Films that contain indium: electron affinity, minimum direct gap and ionisation energy

We worked through 7 films that contain indium in the unnamed plane-wave code, computing the electron affinity, minimum direct gap and ionisation energy of each with HSEsol, and the results went into the table below. All the crystal structures had been relaxed beforehand with PBE, and those were the structures the calculations used.

| crystal | crystal structure | film | electron affinity (eV) | minimum direct gap (eV) | ionisation energy (eV) |
|---|---|---|---|---|---|
| ZnAlInO4(11-20) | R3m | 8.2 Å | 4.0 | 3.1 | 7.095 |
| ScAlIn2N4(010) | Cm | 3.4 Å | 3.0 | 2.6 | 5.628 |
| AlGa2In2As5(11-20) | R3m | 8.4 Å | 3.8 | 1.7 | 5.467 |
| GaInAs2(11-20) | R3m | 10.6 Å | 4.0 | 1.3 | 5.292 |
| InAs(110) | zinc blende | 19.6 Å | 4.5 | 0.7 | 5.233 |
| GaIn2Sb2As(010) | Cm | 9.0 Å | 3.7 | 1.3 | 5.088 |
| InMo3Te3(0001) | P6_3/m | 9.2 Å | 4.4 | 0.5 | 4.831 |

As a tendency rather than a strict rule, the crystals with the higher ionisation energies also had the larger minimum direct gaps. InAs(110) and GaIn2Sb2As(010) were among the cases that broke the trend. With 5.233 eV, InAs(110) had an ionisation energy that was higher than the 5.088 eV of GaIn2Sb2As(010), and still its minimum direct gap of 0.7 eV was smaller than the 1.3 eV of GaIn2Sb2As(010). ZnAlInO4(11-20) stood out with the highest ionisation energy of the set, 7.095 eV, and InMo3Te3(0001) with the lowest ionisation energy, 4.831 eV.